## Computed band gaps for crystals that contain tellurium

Calculations with HSE06@PBE in GPAW 26.7.0 gave the band gaps of 11 crystals that contain tellurium, which are collected in the table below. The crystal structures had been relaxed with r2SCAN+D3(BJ) before these calculations were made. Unlike the other columns, the mean atomic mass was taken from the formula rather than calculated.

| crystal | structure | mean atomic mass (u) | band gap (eV) |
|---|---|---|---|
| W3MoTe2Se5S | Pm | 111 | 1.17 |
| Ga6TeSe5 | Cm | 78 | 1.52 |
| TeH2O4 | P2_12_12_1 | 28 | 3.47 |
| TeCl2 | rutile | 66 | 1.75 |
| Ga8Te3Se5 | P3m1 | 83 | 1.08 |
| Al3Tl3TeSe5 | Cm | 101 | 1.34 |
| Hg4TeSO8 | P2 | 78 | 2.11 |
| MoTeSe | P-6m2 | 101 | 0.98 |
| AuTeI | P2_1/c | 150 | 1.49 |
| CdPbTe2 | R3m | 144 | 0.86 |
| Ga2In4TeSe5 | Cm | 93 | 0.89 |

On the whole, where the mean atomic mass was higher, the band gap was smaller. This tendency did not hold for AuTeI and Ga2In4TeSe5. Although AuTeI had the higher mean atomic mass (150 u against 93 u), its band gap of 1.49 eV was larger than the 0.89 eV of Ga2In4TeSe5. The band gap ranged from 0.86 eV for CdPbTe2 to 3.47 eV for TeH2O4. Averaged over the 6 crystals that contain selenium, the band gap was 1.16 eV, and over the remaining ones 1.94 eV.